## Sulfur vacancies: calculated gap between filled and empty levels and maximum shift of a host atom

The table below lists the gap between filled and empty levels and maximum shift of a host atom of 11 sulfur vacancies. All values were calculated with r2SCAN in the unnamed plane-wave code.

```
crystal      crystal structure                                                     defect  gap between filled and empty levels (eV)  max. shift of a host atom (Å)
Zn2Cd3Se2S3                R3m                 S vacancy (next to 4 Cd), cell of 29 atoms                                     1.327                          0.587
Zn2CdS3                  I-4m2                 S vacancy (next to 4 Zn), cell of 29 atoms                                     2.226                          0.553
MgZn5S6                     Cm                  S vacancy (site 1 of 6), cell of 35 atoms                                     2.435                          0.562
SrSnS3                    Pnma                 S vacancy (next to 2 Sn), cell of 39 atoms                                     1.054                          0.803
PtSn3SeS7                  R3m                  S vacancy (site 3 of 3), cell of 23 atoms                                     0.541                          0.611
NbIr2BiS8                    –           S vacancy (site 5 of 8), sheet, cell of 35 atoms                                     0.049                          0.400
ZnCd5S6                   P3m1                  S vacancy (site 4 of 6), cell of 47 atoms                                     1.312                          0.814
Pb6Te2Se3S                P3m1                                S vacancy, cell of 47 atoms                                     0.196                          0.082
TaNbWSe4S2                   –  S vacancy (next to 2 Ta and 1 W), sheet, cell of 26 atoms                                     0.192                          0.124
Cd6SeS5                   P3m1                  S vacancy (site 2 of 5), cell of 35 atoms                                     1.398                          0.702
W4SeS7                       –           S vacancy (site 2 of 3), sheet, cell of 35 atoms                                     1.343                          0.093
```

The maximum shift of a host atom does not follow the gap between filled and empty levels in any clear way here. For the S vacancy in Zn2Cd3Se2S3 the gap between filled and empty levels is 1.327 eV and for the S vacancy in W4SeS7 it is 1.343 eV, almost the same value. The maximum shift of a host atom, on the other hand, is 0.587 Å for the S vacancy in Zn2Cd3Se2S3 and 0.093 Å for the S vacancy in W4SeS7. Among these crystals, the maximum shift of a host atom is largest for the S vacancy in ZnCd5S6 and smallest for the S vacancy in Pb6Te2Se3S, with values of 0.814 Å and 0.082 Å respectively.